Calculated longitudinal speed of sound, maximum zone-centre phonon frequency without LO shift, Debye temperature and density of crystals of space group P4/mmm

We consider 15 crystals of space group P4/mmm. Their longitudinal speed of sound, maximum zone-centre phonon frequency without LO shift, Debye temperature and density were calculated at the MACE-MPA-0 level with MACE and are listed in the table.

| crystal | longitudinal speed of sound (km/s) | max. phonon at Γ, no LO shift (cm⁻¹) | elastic Debye temperature (K) | density (g/cm³) |
|---|---|---|---|---|
| Cs2IBr | 2.074 | 83 | 104 | 4.232 |
| Al4CuRh | 6.306 | 346 | 445 | 4.571 |
| Al4CoRh | 6.857 | 362 | 500 | 4.742 |
| Ge3PbTeSe3 | 3.716 | 149 | 232 | 6.299 |
| ZrCrN2 | 7.291 | 485 | 588 | 6.622 |
| Zr2CO | 7.645 | 395 | 583 | 6.950 |
| Ba2HfTiO6 | 6.450 | 697 | 513 | 7.070 |
| In5Ag | 2.398 | 106 | 90 | 7.470 |
| NbAlPb2O6 | 5.935 | 655 | 473 | 8.173 |
| HfAl2PbO6 | 6.022 | 841 | 525 | 8.441 |
| HfNbC2 | 7.418 | 589 | 632 | 10.239 |
| Co7Pd6Pt | 5.275 | 212 | 402 | 11.004 |
| TaCo2Ag | 5.068 | 237 | 358 | 12.361 |
| Zr2TaAlW4 | 4.253 | 238 | 229 | 13.280 |
| CuAgPt2 | 3.801 | 181 | 244 | 15.287 |

Among these crystals, HfAl2PbO6 has the highest maximum zone-centre phonon frequency without LO shift, 841 cm⁻¹, and Cs2IBr the lowest, 83 cm⁻¹. As a rule, though not without exceptions, the crystals with the higher maximum zone-centre phonon frequencies without LO shift also show the higher Debye temperatures. An example that departs from the trend is Ba2HfTiO6. Its maximum zone-centre phonon frequency without LO shift of 697 cm⁻¹ lies above the 485 cm⁻¹ of ZrCrN2, yet its Debye temperature is lower: 513 K against 588 K. A further exception is found for NbAlPb2O6 and Zr2CO: NbAlPb2O6 has the higher maximum zone-centre phonon frequency without LO shift (655 cm⁻¹ against 395 cm⁻¹), yet its Debye temperature of 473 K is lower than the value of 583 K for Zr2CO.